Surface energy and band gap of films that contain cadmium

VASP was used to calculate the surface energy and band gap of 16 films that contain cadmium with PBE, and the results were entered in the table.

| crystal | crystal structure | film | surface energy (J/m²) | band gap (eV) |
|---|---|---|---|---|
| CdHgSeS(11-20) | P3m1 | 8.6 Å | 0.17 | 1.2 |
| CdSb2(100) | Pna2_1 | 5.7 Å | 0.19 | 1.1 |
| Cd5Te2Se2S(11-20) | R3m | 8.9 Å | 0.20 | 1.3 |
| BaCd2Sb2(10-11) | P-3m1 | 7.5 Å | 0.25 | 0.7 |
| CdSb4(001) | P2_1/c | 18.1 Å | 0.25 | 0.0 |
| Mg2Cd2TeSe3(11-20) | P3m1 | 6.6 Å | 0.29 | 2.0 |
| Cd4HgS5(100) | I-4m2 | 8.4 Å | 0.30 | 1.4 |
| CdZnS2(11-20) | R3m | 8.0 Å | 0.31 | 2.0 |
| Cd3SeS2(11-20) | P3m1 | 6.4 Å | 0.34 | 1.6 |
| MnCdS2(100) | Pmn2_1 | 8.2 Å | 0.37 | 0.8 |
| EuCd2As2(0001) | P-3m1 | 7.3 Å | 0.41 | 0.0 |
| CdSnP2(11-20) | R3m | 8.5 Å | 0.44 | 0.6 |
| ZnCdO2(11-20) | P3m1 | 6.9 Å | 0.62 | 0.9 |
| LiCdAg2(110) | Heusler | 4.7 Å | 0.62 | 0.0 |
| Mg4CdAg5(110) | P4/mmm | 9.5 Å | 0.77 | 0.0 |
| HfAl2CdO6(11-20) | P-3m1 | 5.1 Å | 0.82 | 2.4 |

The highest surface energy was calculated for HfAl2CdO6(11-20), at 0.82 J/m², and the lowest surface energy for CdHgSeS(11-20), at 0.17 J/m². The surface energy of a crystal here gave no useful indication of its band gap. Divided into the 3 crystals that contain antimony and the remaining ones, the table gave mean values of surface energy of 0.23 J/m² and 0.44 J/m².